Calculated density, band gap and formation energy of crystals that contain tin

In the table, 19 crystals that contain tin are given with their density, band gap and formation energy, which were obtained from rSCAN calculations in VASP. The mean atomic mass is derived from the formula of each crystal rather than calculated.

| crystal | structure | density (g/cm³) | band gap (eV) | formation energy (eV/atom) | mean atomic mass (u) |
|---|---|---|---|---|---|
| Si4Sn5Pb7 | P3m1 | 6.62 | 0.000 | 0.321 | 134.77 |
| Si5Ge3SnC3 | P3m1 | 4.53 | 0.000 | 0.285 | 42.75 |
| SiSn2Pb5 | P3m1 | 7.27 | 0.000 | 0.260 | 162.69 |
| Ti3GeSnC3 | P4/mmm | 6.06 | 0.000 | 0.063 | 46.37 |
| AuSn4 | Ccce | 8.78 | 0.000 | 0.019 | 134.36 |
| SnSe | CsCl type | 6.70 | 0.000 | -0.120 | 98.84 |
| LaSnPb2 | P4/mmm | 9.49 | 0.000 | -0.545 | 168.00 |
| CsSnIBr2 | P4/mmm | 4.17 | 0.475 | -1.335 | 107.67 |
| SnPbBi2O6 | R-3 | 8.56 | 1.987 | -1.410 | 83.99 |
| Cs2SnBr6 | Fm-3m | 4.35 | 1.796 | -1.544 | 95.99 |
| SnO2 | rutile | 6.93 | 1.732 | -1.972 | 50.24 |
| VSnO4 | Pnc2 | 5.98 | 0.216 | -2.235 | 38.94 |
| Mg2ZrSnO6 | Fm-3m | 4.51 | 1.596 | -2.263 | 35.45 |
| NaLaSn2O6 | Fm-3m | 6.30 | 2.514 | -2.296 | 49.53 |
| Ti2SnPbO6 | R-3 | 5.55 | 2.074 | -2.335 | 51.76 |
| Hf2SnPb3O9 | Amm2 | 9.80 | 3.237 | -2.458 | 82.75 |
| TiSnO4 | Pnc2 | 5.74 | 3.463 | -2.625 | 38.43 |
| Ba2TiSnO6 | Fm-3m | 6.67 | 3.349 | -2.994 | 53.72 |
| Sr2TiSnO6 | Fm-3m | 5.75 | 3.507 | -3.006 | 43.78 |

In general, the band gap is smaller where the formation energy is higher. This does not hold for every pair. SnPbBi2O6 has a higher formation energy than VSnO4 (-1.410 eV/atom against -2.235 eV/atom), but a larger band gap (1.987 eV against 0.216 eV).

Another exception is given by Cs2SnBr6 and Mg2ZrSnO6. The higher formation energy is found for Cs2SnBr6 (-1.544 eV/atom against -2.263 eV/atom), but its band gap of 1.796 eV is larger than the 1.596 eV of Mg2ZrSnO6. The highest formation energy in the table is found for Si4Sn5Pb7 (0.321 eV/atom), the lowest for Sr2TiSnO6 (-3.006 eV/atom).